We calculate the electron affinity, band gap and surface energy of 9 films with (11-20) faces that contain chlorine with PBE, using Quantum ESPRESSO, and collect the results in the table below.

```
crystal             crystal structure   film  electron affinity (eV)  band gap (eV)  surface energy (J/m²)
ScH2Cl(11-20)                  P6/mmm  7.1 Å                     4.3            1.2                   0.41
Cu3Ag2BrCl4(11-20)                R3m  3.9 Å                     3.8            1.1                   0.02
CuCl(11-20)                  wurtzite  7.7 Å                     3.7            1.4                   0.00
GaCuPCl(11-20)                    R3m  7.7 Å                     3.6            1.8                   0.38
Na3Ag2Cl5(11-20)                 R-3m  8.1 Å                     3.0            2.7                   0.25
NaCuCl2(11-20)                   P3m1  4.1 Å                     2.4            2.0                   0.06
Na3BrCl2(11-20)                 P-6m2  4.0 Å                     2.2            4.8                   0.15
K4NaCl5(11-20)                   R-3m  6.6 Å                     1.6            4.1                   0.26
CsK3Cl4(11-20)                   R-3m  9.2 Å                     1.4            4.3                   0.21
```

ScH2Cl(11-20) has the largest electron affinity in the table (4.3 eV), and CsK3Cl4(11-20) has the smallest electron affinity (1.4 eV). Sorting by band gap, we find that the electron affinity mostly falls as the band gap rises. A comparison of ScH2Cl(11-20) and Cu3Ag2BrCl4(11-20) runs against this tendency. ScH2Cl(11-20) has the larger band gap of the two (1.2 eV against 1.1 eV), while its electron affinity (4.3 eV) is larger than that of Cu3Ag2BrCl4(11-20) (3.8 eV). Grouping the 4 crystals that contain sodium gives a mean electron affinity of 2.3 eV. Outside this group the mean is 3.4 eV.